Using PET-OMat-S in UPET, we calculated the shear modulus and lattice parameter a of 15 crystals of space group Pm-3m that contain nitrogen, and the results are listed below.

| crystal | shear modulus (GPa) | a (Å) |
|---|---|---|
| GaCd3N | 9.5 | 4.66 |
| YSc3N | 23.5 | 4.65 |
| Ca3GeN | 37.1 | 4.82 |
| Ni4N | 63.9 | 3.72 |
| Co3PbN | 65.3 | 3.94 |
| Mn3GaN | 71.5 | 3.78 |
| In4C3N | 74.9 | 4.79 |
| ZnCr3N | 81.0 | 3.84 |
| ScIn3N4 | 98.8 | 4.67 |
| Nb4CN3 | 112.9 | 4.47 |
| Sc4CN3 | 113.1 | 4.56 |
| HoY3N4 | 120.9 | 4.90 |
| Cr4C3N | 126.8 | 4.09 |
| Nb4C3N | 149.4 | 4.49 |
| Ti4C3N | 177.5 | 4.31 |

For these crystals, shear modulus and lattice parameter a do not follow each other in any clear way. For shear modulus, the extremes are Ti4C3N (177.5 GPa), with the highest value, and GaCd3N (9.5 GPa), with the lowest value. On average, the shear modulus is 125.8 GPa for the 6 crystals that contain carbon, and 63.5 GPa for the others.